This entry covers 17 crystals of space group R32. Their shear modulus and mean nearest-neighbour distance were calculated with PET-OMat-S, using UPET. Unlike the other columns, the mean atomic mass follows directly from the formula.

| crystal | mean atomic mass (u) | shear modulus (GPa) | mean nearest-neighbour distance (Å) |
|---|---|---|---|
| Al5Mo | 38.5 | 94.66 | 2.7233 |
| V2Al3As3 | 50.9 | 31.96 | 2.5731 |
| Ti2TaN3 | 53.1 | 192.16 | 2.1748 |
| TiCo5 | 57.1 | 71.03 | 2.4878 |
| Nb3P2C | 58.8 | 99.58 | 2.4504 |
| Hf3Ti3N4 | 73.5 | 115.28 | 2.1581 |
| Cr3Mo3Ge2 | 73.6 | 105.33 | 2.4494 |
| K3Zn2HgSb3 | 90.4 | 14.06 | 3.0262 |
| TaW2N3 | 98.4 | 165.86 | 2.2139 |
| Ru5Mo3 | 99.2 | 52.38 | 2.5188 |
| K3ZnHg2Sb3 | 105.5 | 12.57 | 3.0688 |
| Ta3Nb3Sb2 | 133.1 | 66.78 | 2.7366 |
| Nb3W5 | 149.7 | 70.35 | 2.6531 |
| W5Mo3 | 150.9 | 116.03 | 2.6084 |
| Ag3Au2Bi | 154.4 | 16.52 | 2.9618 |
| CoOs5 | 168.3 | 193.86 | 2.6629 |
| Au5Bi | 199.0 | 20.11 | 2.9307 |

The shear modulus is highest for CoOs5, with 193.86 GPa. It is lowest for K3ZnHg2Sb3, with 12.57 GPa. A higher shear modulus usually goes with a smaller mean nearest-neighbour distance here. This is a tendency, not a strict rule.

Compare CoOs5 with Nb3P2C. The shear modulus of CoOs5 is higher, at 193.86 GPa versus 99.58 GPa. Its mean nearest-neighbour distance, at 2.6629 Å versus 2.4504 Å, is larger all the same. Hf3Ti3N4 and W5Mo3 have nearly the same shear modulus, at 115.28 GPa and 116.03 GPa. Their mean nearest-neighbour distance differs clearly, at 2.1581 Å and 2.6084 Å.